## Computed ionisation energy, electron affinity and band gap of selected films with (110) faces

For 6 films with (110) faces, we calculated the ionisation energy, electron affinity and band gap with HISS+SOC, using the unnamed plane-wave code, and collect the results in the following table. Before these calculations, the structures were relaxed with a different method, HSE06.

```
crystal,crystal structure,film,ionisation energy (eV),electron affinity (eV),band gap (eV)
GaAlSb2(110),I-42d,17.4 Å,5.090,3.9,1.2
Ba4P2O(110),Cmce,13.0 Å,2.715,1.2,1.5
GaAlAs2(110),I-42d,14.0 Å,5.799,4.1,1.7
CdSiP2(110),I-42d,14.0 Å,6.189,4.1,2.1
Mg2SbN3(110),Cmc2_1,10.2 Å,6.601,3.6,3.0
Bi2SeO6(110),Ccce,5.3 Å,7.688,3.1,4.6
```

Looking down the table, one sees that the band gap mostly follows the ionisation energy: crystals with a higher ionisation energy usually have a larger band gap. The trend does not hold for GaAlSb2(110) and Ba4P2O(110). Although GaAlSb2(110) has the higher ionisation energy of the two (5.090 eV against 2.715 eV), its band gap is smaller than that of Ba4P2O(110) (1.2 eV against 1.5 eV).